Poisson's ratio and transverse speed of sound for crystals of space group Pm-3m

The table below lists the Poisson's ratio and transverse speed of sound of 13 crystals of space group Pm-3m, calculated with r2SCAN in VASP. No calculation is needed for the mean atomic mass, which is determined by the formula.

<table>
<tr><th>crystal</th><th>Poisson's ratio</th><th>mean atomic mass (u)</th><th>transverse speed of sound (km/s)</th></tr>
<tr><td>Ca3SiO</td><td>0.1704</td><td>32.9</td><td>4.623</td></tr>
<tr><td>GaIn3N4</td><td>0.2581</td><td>58.8</td><td>3.713</td></tr>
<tr><td>HfCr3N4</td><td>0.2107</td><td>48.8</td><td>4.757</td></tr>
<tr><td>AlIn3N4</td><td>0.2510</td><td>53.4</td><td>3.992</td></tr>
<tr><td>Na3AgO</td><td>0.2347</td><td>38.6</td><td>2.741</td></tr>
<tr><td>YB6</td><td>0.2892</td><td>22.0</td><td>4.861</td></tr>
<tr><td>Pb4Te3S</td><td>0.2551</td><td>155.5</td><td>1.862</td></tr>
<tr><td>Ti3SnC</td><td>0.4382</td><td>54.9</td><td>1.845</td></tr>
<tr><td>Mg8Si3Ge</td><td>0.1611</td><td>29.3</td><td>4.709</td></tr>
<tr><td>CaSn3Se4</td><td>0.2609</td><td>89.0</td><td>2.352</td></tr>
<tr><td>Ca3PbO</td><td>0.1663</td><td>68.7</td><td>3.156</td></tr>
<tr><td>MgSn3S4</td><td>0.2623</td><td>63.6</td><td>2.761</td></tr>
<tr><td>Ge</td><td>0.3328</td><td>72.6</td><td>2.174</td></tr>
</table>

On the whole, the transverse speed of sound runs against the mean atomic mass, with a higher mean atomic mass usually accompanied by a lower transverse speed of sound. This does not hold for GaIn3N4 and Na3AgO. The mean atomic mass of GaIn3N4 is higher (58.8 u against 38.6 u), while its transverse speed of sound is higher (3.713 km/s against 2.741 km/s). Averaged over the 3 crystals that contain tin, the transverse speed of sound is 2.319 km/s, compared with 3.659 km/s for the rest.